### Worked example: maximum zone-centre phonon frequency without LO shift, volume per atom and formation energy of crystals that contain gallium

The table below lists the maximum zone-centre phonon frequency without LO shift, volume per atom and formation energy of 7 crystals that contain gallium, all calculated with MACE-MPA-0 in MACE.

\begin{tabular}{lrrr}
\hline
crystal & max. phonon at Γ, no LO shift (cm⁻¹) & volume per atom (Å³) & formation energy (eV/atom) \\
\hline
Lu3GaN4 (Pm-3m) & 489 & 12.591 & -1.3658 \\
Sc3Al2GaN6 (Pmm2) & 673 & 10.262 & -1.3231 \\
Al2GaAsN2 (P2\_1) & 576 & 14.132 & -0.7089 \\
Al2GaSbP2 (P3m1) & 437 & 23.408 & -0.3497 \\
ScNbGa2Sb2 (Amm2) & 205 & 20.022 & -0.3203 \\
GaCuAsBr (I2\_12\_12\_1) & 248 & 24.779 & -0.2633 \\
AlGa2BAs4 (Pm) & 404 & 21.223 & -0.1545 \\
\hline
\end{tabular}

In most rows, the maximum zone-centre phonon frequency without LO shift is lower when the formation energy is higher. This is a tendency rather than a strict rule. An exception appears with AlGa2BAs4 and ScNbGa2Sb2. Although AlGa2BAs4 has the higher formation energy (−0.1545 eV/atom against −0.3203 eV/atom), its maximum zone-centre phonon frequency without LO shift of 404 cm⁻¹ is higher than the 205 cm⁻¹ of ScNbGa2Sb2. The maximum zone-centre phonon frequency without LO shift ranges from 205 cm⁻¹ for ScNbGa2Sb2 up to 673 cm⁻¹ for Sc3Al2GaN6. Splitting the table helps here. The 3 crystals that contain nitrogen average 579 cm⁻¹ in maximum zone-centre phonon frequency without LO shift, while the rest average 324 cm⁻¹.